For 6 crystals of the CsCl type that contain beryllium, the lattice parameter a and maximum zone-centre phonon frequency without LO shift were calculated with PBEsol using Quantum ESPRESSO 7.5. The results are collected in the following table. Unlike the other columns, the mean atomic mass is derived from the formula alone and not from the calculations.

```
crystal  mean atomic mass (u)  a (Å)  max. phonon at Γ, no LO shift (cm⁻¹)
BeCo                    33.97   2.56                                   546
BeNi                    33.85   2.58                                   502
BePd                    57.72   2.80                                   381
TiBe                    28.44   2.91                                   488
LaBe                    73.96   3.55                                   307
BeAu                   102.99   2.93                                   284
```

The maximum zone-centre phonon frequency without LO shift ranges from 284 cm⁻¹ for BeAu to 546 cm⁻¹ for BeCo. As a rule, though not without exceptions, a larger lattice parameter a is accompanied by a lower maximum zone-centre phonon frequency without LO shift.

A counterexample is provided by TiBe and BePd. The former has the larger lattice parameter a, 2.91 Å as opposed to 2.80 Å, but the higher maximum zone-centre phonon frequency without LO shift, 488 cm⁻¹ as opposed to 381 cm⁻¹. A similar lattice parameter a does not imply a similar maximum zone-centre phonon frequency without LO shift. For TiBe and BeAu, the lattice parameter a is 2.91 Å and 2.93 Å, respectively, while the maximum zone-centre phonon frequency without LO shift is 488 cm⁻¹ and 284 cm⁻¹.